The table lists 10 crystals that contain aluminium with their density of states near the Fermi level and Fermi velocity. We calculated these values with PBE, using CP2K. We used structures relaxed previously with r2SCAN. The mean atomic mass follows from the composition. It is not an output of the calculations.

| crystal | structure | mean atomic mass (u) | DOS within 0.2 eV of the Fermi level (states/eV per atom) | mean Fermi velocity (×10⁵ m/s) |
|---|---|---|---|---|
| LiAl | Fd-3m | 17 | 0.177 | 5.5 |
| Al3Ag | Cmmm | 47 | 0.341 | 10.5 |
| ZnAl | Fd-3m | 46 | 0.347 | 13.4 |
| MgAl | Fd-3m | 26 | 0.416 | 10.1 |
| TaAlRhRu | P4mm | 103 | 0.589 | 4.4 |
| NbAl2 | P6/mmm | 49 | 0.596 | 4.3 |
| AlRhRuW | P4mm | 104 | 0.601 | 5.2 |
| NbAlRhRu | P4mm | 81 | 0.639 | 4.1 |
| AlRhRuMo | P4mm | 82 | 0.653 | 4.9 |
| ScAl | Fd-3m | 36 | 1.245 | 2.9 |

ZnAl has the highest Fermi velocity in the table, at 13.4 ×10⁵ m/s. ScAl has the lowest, at 2.9 ×10⁵ m/s. A higher Fermi velocity usually goes with a lower density of states near the Fermi level in this set. The trend does not hold for ZnAl and LiAl. ZnAl has a Fermi velocity of 13.4 ×10⁵ m/s, which is higher than the 5.5 ×10⁵ m/s of LiAl. Its density of states near the Fermi level of 0.347 states/eV per atom is still higher than the 0.177 states/eV per atom of LiAl. For the 4 crystals that contain ruthenium, the Fermi velocity averages 4.7 ×10⁵ m/s. For the others, it averages 7.8 ×10⁵ m/s.